## Mean nearest-neighbour distance and extinction coefficient at 193 nm across crystals of space group C2

Let's look at 15 crystals of space group C2. We use VASP 6.6.1 with r2SCAN to calculate their mean nearest-neighbour distance and extinction coefficient at 193 nm, and the table sums them up. Unlike the other columns, the mean atomic mass follows from the formula rather than from the calculations.

| crystal | mean atomic mass (u) | mean nearest-neighbour distance (Å) | extinction coefficient at 193 nm |
|---|---|---|---|
| Na3Al2AgB2S8 | 32 | 2.171 | 1.6 |
| Mg3BeGe4P8 | 39 | 2.331 | 2.5 |
| CuAsN2 | 42 | 1.854 | 1.3 |
| Sc2In2N3F3 | 42 | 2.090 | 1.3 |
| NaAl2Ag3B2S8 | 42 | 2.141 | 1.4 |
| Sc2In2P3F3 | 47 | 2.265 | 1.5 |
| Sc2In2As3F3 | 60 | 2.311 | 1.4 |
| Mo3Si4Ge2 | 61 | 2.570 | 3.7 |
| CaAgAuSiS4 | 63 | 2.291 | 1.7 |
| Sc2In2Sb3F3 | 74 | 2.419 | 1.6 |
| Mo3SiGe5 | 75 | 2.614 | 3.6 |
| Mg2Ag4GeSnSe8 | 81 | 2.522 | 1.8 |
| W2Mo4Si3 | 93 | 2.416 | 2.6 |
| Ag2HgSnSe2S2 | 95 | 2.516 | 1.6 |
| Cu4AuSn | 95 | 2.629 | 1.9 |

We change a single element down the group, and the extinction coefficient at 193 nm follows no single direction: Sc2In2N3F3 1.3, Sc2In2P3F3 1.5, Sc2In2As3F3 1.4, Sc2In2Sb3F3 1.6. Mean nearest-neighbour distance and extinction coefficient at 193 nm tend to move together here: a larger mean nearest-neighbour distance usually comes with a higher extinction coefficient at 193 nm. Sc2In2As3F3 breaks this: its mean nearest-neighbour distance is 2.311 Å against 2.171 Å for Na3Al2AgB2S8, so it has the larger mean nearest-neighbour distance, yet its extinction coefficient at 193 nm of 1.4 is lower than the 1.6 of Na3Al2AgB2S8. Now look at Mg2Ag4GeSnSe8 and W2Mo4Si3, which give another exception. The mean nearest-neighbour distance of Mg2Ag4GeSnSe8 is larger (2.522 Å versus 2.416 Å), but its extinction coefficient at 193 nm comes out lower than that of W2Mo4Si3 (1.8 versus 2.6).